This table gives 13 crystals of space group Pmma and their longitudinal speed of sound and maximum zone-centre phonon frequency without LO shift. All values come from PET-OMat-S calculations run in UPET.

```
crystal    longitudinal speed of sound (km/s)  max. phonon at Γ, no LO shift (cm⁻¹)
VWO5                                     7.48                                805.88
RuWO5                                    7.18                                790.38
TaNbN2                                   7.05                                644.47
VWN2                                     7.51                                632.17
Ni3PdSiGe                                5.43                                397.55
NbPdSi2                                  5.47                                391.82
TiCo4W                                   5.85                                381.90
Al2CoNi                                  6.17                                364.14
TiNbCo4                                  6.32                                357.92
Pt2SiGe                                  4.11                                330.57
MnFe2Ni3                                 4.92                                288.22
FeCoNi2                                  5.89                                277.79
ZrTiGe2                                  4.98                                276.64
```

Of the crystals in the table, VWN2 has the highest longitudinal speed of sound, at 7.51 km/s. Pt2SiGe has the lowest, at 4.11 km/s. The longitudinal speed of sound and the maximum zone-centre phonon frequency without LO shift tend to rise together. A higher longitudinal speed of sound usually goes with a higher maximum zone-centre phonon frequency without LO shift.

Compare TiNbCo4 and Ni3PdSiGe. The longitudinal speed of sound is 6.32 km/s for TiNbCo4 and 5.43 km/s for Ni3PdSiGe. The maximum zone-centre phonon frequency without LO shift is 357.92 cm⁻¹ for TiNbCo4 and 397.55 cm⁻¹ for Ni3PdSiGe. So TiNbCo4 has the higher longitudinal speed of sound but the lower maximum zone-centre phonon frequency without LO shift. The mean longitudinal speed of sound is 4.84 km/s for the 3 crystals that contain germanium. It is 6.38 km/s for the rest.